The table below lists the minimum direct gaps of 9 crystals that contain nitrogen, as calculated with vdW-DF-cx in Quantum ESPRESSO 7.5. Structural relaxation had been carried out in advance with PBEsol, and the resulting geometries were used as given. The mean atomic mass listed in the table is not a result of the calculations but follows directly from the chemical formula.

\begin{tabular}{lrr}
\hline
crystal & mean atomic mass (u) & minimum direct gap (eV) \\
\hline
Si3N4 (P6\_3/m) & 20.0 & 4.5 \\
Mg3Zn3W2N8 (Pm) & 46.8 & 3.2 \\
Al2GaBN4 (Pmm2) & 23.8 & 3.0 \\
AlGa5N6 (P3m1) & 38.3 & 2.1 \\
Ge3N4 (P6\_3/m) & 39.1 & 2.1 \\
ScGa2InN4 (P-42m) & 44.4 & 1.8 \\
Sc2AlInN4 (Cm) & 36.0 & 1.6 \\
Al3Ga3In2N8 (Pm) & 39.5 & 1.4 \\
YSc2AlN4 (Cm) & 32.7 & 1.3 \\
\hline
\end{tabular}

No clear relation between mean atomic mass and minimum direct gap is apparent in this table. For the 3 entries that contain scandium, the mean minimum direct gap amounts to 1.6 eV, as against 2.7 eV for the remainder.